This table collects calculated values for 10 point defects in crystals that contain titanium. The properties shown are maximum shift of a host atom and gap between filled and empty levels, and every value comes from PBE calculations in the unnamed plane-wave code.

```
crystal     crystal structure                                             defect  max. shift of a host atom (Å)  gap between filled and empty levels (eV)
TiCoSb           half-Heusler                   F interstitial, cell of 25 atoms                          0.963                                       0.2
ZrTi3O8                  C222                  Ti interstitial, cell of 37 atoms                          0.534                                       0.1
Ba2TiSnO6                Amm2                  Ti interstitial, cell of 31 atoms                          1.939                                       0.6
HfTiPb2O6                P4mm                   O interstitial, cell of 31 atoms                          0.749                                       2.7
Ti3O                    P-31c          O vacancy (site 2 of 2), cell of 47 atoms                          0.015                                       0.0
Ba3HfTi2O9               Pmm2  Hf-on-Ba antisite (site 2 of 2), cell of 30 atoms                          0.224                                       0.0
TiVP4O14                   P1                   O interstitial, cell of 41 atoms                          0.851                                       0.1
TiPtSi                   Pnma                Pt-on-Ti antisite, cell of 24 atoms                          0.064                                       0.0
SrTiO3                 I4/mcm                       Sr vacancy, cell of 39 atoms                          0.232                                       0.0
ZrTiPb2O6                I4mm                  Zr interstitial, cell of 31 atoms                          1.187                                       0.4
```

Of all the crystals in the table, the Ti interstitial in Ba2TiSnO6 has the largest maximum shift of a host atom, at 1.939 Å, and the O vacancy in Ti3O has the smallest maximum shift of a host atom, at 0.015 Å. In this table, a larger gap between filled and empty levels mostly comes with a larger maximum shift of a host atom. We should read this as a tendency, since not every pair of crystals follows it. The O interstitial in HfTiPb2O6 does not follow this pattern. Its gap between filled and empty levels of 2.7 eV is larger than the 0.2 eV of the F interstitial in TiCoSb, yet its maximum shift of a host atom, 0.749 Å, is smaller than that of the F interstitial in TiCoSb (0.963 Å).